For 6 crystals of space group Im-3m that contain iron, the transverse speed of sound, shear modulus, elastic constant C44 and lattice parameter a were calculated with MACE-MPA-0 using MACE 0.3.16. The results are collected in the following table.

```
crystal,transverse speed of sound (km/s),shear modulus (GPa),C44 (GPa),a (Å)
Mn3FeRu12,3.693,150.6,187.3,7.555
Mn3Fe5,3.162,82.3,142.8,5.636
Fe4Co3Ni,3.285,88.1,140.9,5.716
Mn3FeNi12,3.434,99.6,128.8,7.138
Fe7W,2.970,86.8,122.7,5.788
Ga4Fe,3.091,63.6,69.4,5.507
```

At the two ends of the range in shear modulus are Ga4Fe, with 63.6 GPa, and Mn3FeRu12, with 150.6 GPa. In general, the shear modulus is higher where the lattice parameter a is larger, with some exceptions. One departure from the trend concerns Fe7W and Fe4Co3Ni. With a lattice parameter a of 5.788 Å, Fe7W lies above Fe4Co3Ni at 5.716 Å, but its shear modulus, 86.8 GPa, is lower than that of Fe4Co3Ni, 88.1 GPa. The mean shear modulus is 110.8 GPa for the 3 crystals that contain manganese and 79.5 GPa for all other crystals in the table.